### Density of states at the Fermi level and maximum atomic spin moment of crystals that contain oxygen: calculated values

This table contains 16 crystals that contain oxygen. Their density of states at the Fermi level and maximum atomic spin moment were computed in SIESTA 5.4.2 with PBE.

| crystal | DOS at the Fermi level (states/eV per atom) | max. spin moment of an atom (μB) |
|---|---|---|
| YV3O6 (R3) | 0.60 | 1.920 |
| TiTaO4 (Cmmm) | 0.52 | 0.528 |
| VO2 (P4_2/mnm) | 0.49 | 1.039 |
| Lu2ScTiO6 (I4/m) | 0.46 | 0.563 |
| La2ScTiO6 (I4/m) | 0.44 | 0.582 |
| Y2ScTiO6 (I4/m) | 0.43 | 0.536 |
| TiTaMn2O6 (R3) | 0.43 | 4.468 |
| TiNbMn2O6 (R3) | 0.41 | 4.413 |
| TiMn2MoO6 (R3) | 0.37 | 4.295 |
| IrMoO4 (Cmmm) | 0.36 | 0.983 |
| RbYCr2O6 (P4/mmm) | 0.33 | 1.888 |
| RbYV2O6 (P4/mmm) | 0.29 | 0.945 |
| Sr2ZrRuO6 (I4/m) | 0.28 | 1.362 |
| ZnCdNi2O4 (Cm) | 0.23 | 1.570 |
| Ba2TiRuO6 (Fm-3m) | 0.23 | 1.296 |
| Sr2NiIrO6 (I4/m) | 0.19 | 1.679 |

No clear relation between the maximum atomic spin moment and the density of states at the Fermi level is seen in this table. Of all entries, YV3O6 has the highest density of states at the Fermi level, at 0.60 states/eV per atom, while Sr2NiIrO6 has the lowest, at 0.19 states/eV per atom. Although YV3O6 and RbYCr2O6 have almost equal maximum atomic spin moments (1.920 μB and 1.888 μB), their densities of states at the Fermi level are clearly different, at 0.60 states/eV per atom and 0.33 states/eV per atom.